**Notes on crystals that contain platinum: density of states near the Fermi level and formation energy**

The table below covers 11 crystals that contain platinum. Its columns give the density of states near the Fermi level and formation energy. None of these values was measured. They come from rev-vdW-DF2 calculations in Quantum ESPRESSO 7.5. Mean atomic mass comes straight from the chemical formula, not from the calculations.

| crystal | DOS within 0.2 eV of the Fermi level (states/eV per atom) | formation energy (eV/atom) | mean atomic mass (u) |
|---|---|---|---|
| PtWSnS6 (P3m1) | 0.165 | -0.483 | 76.67 |
| PtWS4 (P-3m1) | 0.194 | -0.531 | 84.53 |
| Pt3TeSe5 (P31m) | 0.282 | -0.374 | 123.08 |
| TaPt2Se4S2 (P3m1) | 0.335 | -0.570 | 105.68 |
| AlPt3Pb2I2 (Imm2) | 0.387 | -0.225 | 160.05 |
| NbPtSe2S2 (P3m1) | 0.429 | -0.699 | 85.01 |
| PtWS4 (C2/m) | 0.469 | -0.435 | 84.53 |
| Pt2SnTe6 (P-3m1) | 0.473 | -0.272 | 141.61 |
| PtWS4 (P2/m) | 0.473 | -0.432 | 84.53 |
| PtWSnTe6 (P3m1) | 0.608 | -0.020 | 140.36 |
| PtGeSb2Te5 (P3m1) | 0.636 | -0.090 | 127.69 |

The formation energy spans a range from -0.699 eV/atom for NbPtSe2S2 to -0.020 eV/atom for PtWSnTe6. Compare the formation energy with the mean atomic mass. On the whole, a higher formation energy comes with a higher mean atomic mass. Compare PtWSnS6 with NbPtSe2S2. The formation energy is -0.483 eV/atom for PtWSnS6 and -0.699 eV/atom for NbPtSe2S2. By the tendency, you would expect the opposite of what we find: the mean atomic mass of PtWSnS6 is lower, 76.67 u against 85.01 u. Calculations like these do not tell us whether all of these crystals can be made. Some exist only on paper.